**Crystals of space group R3m: elastic constant C44 and formation energy**

The elastic constant C44 and formation energy of 11 crystals of space group R3m were computed at the PET-OMat-S level with UPET. The table below collects the results.

\begin{tabular}{lrr}
\hline
crystal & C44 (GPa) & formation energy (eV/atom) \\
\hline
Si2Ge2PbC5 & 120 & 0.484 \\
Ga4Sb2PN & 26 & 0.027 \\
In2B2SbAsN2 & 34 & 0.011 \\
CoNi2Pt2 & 78 & -0.024 \\
TiAl2Ag & 34 & -0.070 \\
Ga4In3Sb7 & 19 & -0.110 \\
AlCoNi2 & 74 & -0.112 \\
Hg5Te4Se & 12 & -0.159 \\
GePbTeS & 17 & -0.288 \\
HfMoSiC & 24 & -0.390 \\
Zn5Cd2Te6S & 16 & -0.465 \\
\hline
\end{tabular}

A higher formation energy generally went together with a higher elastic constant C44. Against this tendency, the elastic constant C44 of Ga4Sb2PN (26 GPa) was lower than that of AlCoNi2 (74 GPa), even though its formation energy was higher (0.027 eV/atom against -0.112 eV/atom). At 120 GPa, Si2Ge2PbC5 showed the highest elastic constant C44 of the table. Hg5Te4Se showed the lowest elastic constant C44, at 12 GPa. Averaged over the 3 crystals that contain tellurium, the elastic constant C44 was 15 GPa. For the remaining crystals the mean was 51 GPa. A similar formation energy did not mean a similar elastic constant C44: Ga4In3Sb7 and AlCoNi2 had -0.110 eV/atom and -0.112 eV/atom, yet 19 GPa and 74 GPa.